Table of c-axis product of resistivity and mean free path, basal-plane Drude plasma energy and lattice parameter a across crystals of space group P3m1 that contain carbon

For 12 crystals of space group P3m1 that contain carbon we calculated the c-axis product of resistivity and mean free path, basal-plane Drude plasma energy and lattice parameter a with r2SCAN, using the unnamed code. The results are collected in the table below.

```
crystal    c-axis product of resistivity and mean free path (×10⁻¹⁶ Ω m²)  basal-plane Drude plasma energy (eV)  a (Å)
MoSi2C3                                                             122.6                                   2.9  3.100
WSi2C3                                                               53.2                                   3.2  3.095
HfTiAsC                                                              34.3                                   4.0  3.308
ZrHfAsC                                                              33.3                                   3.8  3.441
AlWCN                                                                28.3                                   3.0  3.111
AlWCO                                                                27.6                                   3.7  3.001
Zr2VCN2                                                              21.9                                   4.5  3.193
TaNb2MoC2                                                            15.6                                   4.0  3.114
Ti2VCN2                                                              10.8                                   5.2  2.982
TiNbC                                                                 8.6                                   4.3  3.083
ZrNb2CN2                                                              7.9                                   7.3  3.182
Nb2CN                                                                 6.2                                   3.9  3.292
```

Of the crystals listed, ZrHfAsC has the largest lattice parameter a (3.441 Å) and Ti2VCN2 has the smallest lattice parameter a (2.982 Å). No clear trend links lattice parameter a to basal-plane Drude plasma energy in this set of crystals.